**Table of formation energy and mean nearest-neighbour distance for crystals of space group C2/m that contain selenium**

This entry gives formation energy and mean nearest-neighbour distance for 17 crystals of space group C2/m that contain selenium. The values come from PET-OMat-S calculations in UPET 0.3.1. The mean atomic mass is given for reference. It follows directly from the formula.

```
crystal     mean atomic mass (u)  formation energy (eV/atom)  mean nearest-neighbour distance (Å)
Zn4Te2SeS                     78                     -0.2792                                2.659
OsSe4                        101                     -0.0414                                2.477
SnPb4Se4S                    130                     -0.5350                                3.031
Sn6Te3Se2S                   107                     -0.3554                                3.032
Pb6Se5S                      139                     -0.5616                                3.059
Sn2Pb3Se5                    125                     -0.5144                                3.055
Ge4Te2SeS                     82                     -0.1181                                2.834
Fe2SeS                        56                     -0.0750                                2.306
RuSe4                         83                     -0.1650                                2.461
Ni5Se8                        71                     -0.2772                                2.406
Cd2TeSe                      108                     -0.3784                                2.814
Mg3Te2Se                      68                     -0.9305                                2.865
Pb6SeS5                      124                     -0.5510                                2.997
Pb6Te3Se2S                   151                     -0.4772                                3.118
Cd2SeS                        84                     -0.4916                                2.734
Ge6Te3Se2S                    84                     -0.1220                                2.840
FeCo2Se4                      70                     -0.2620                                2.398
```

A larger mean nearest-neighbour distance mostly goes with a lower formation energy in this table. An example that breaks the trend is Pb6Te3Se2S, whose mean nearest-neighbour distance of 3.118 Å is larger than the 2.865 Å of Mg3Te2Se, but whose formation energy of -0.4772 eV/atom is higher than the -0.9305 eV/atom of Mg3Te2Se.

A further case runs against the trend. Ge4Te2SeS has a larger mean nearest-neighbour distance than Ni5Se8 (2.834 Å and 2.406 Å). Even so, the formation energy of Ge4Te2SeS is higher than that of Ni5Se8 (-0.1181 eV/atom and -0.2772 eV/atom). Mg3Te2Se and Ge6Te3Se2S have nearly the same mean nearest-neighbour distance, 2.865 Å and 2.840 Å. Their formation energy differs clearly: -0.9305 eV/atom for Mg3Te2Se, -0.1220 eV/atom for Ge6Te3Se2S.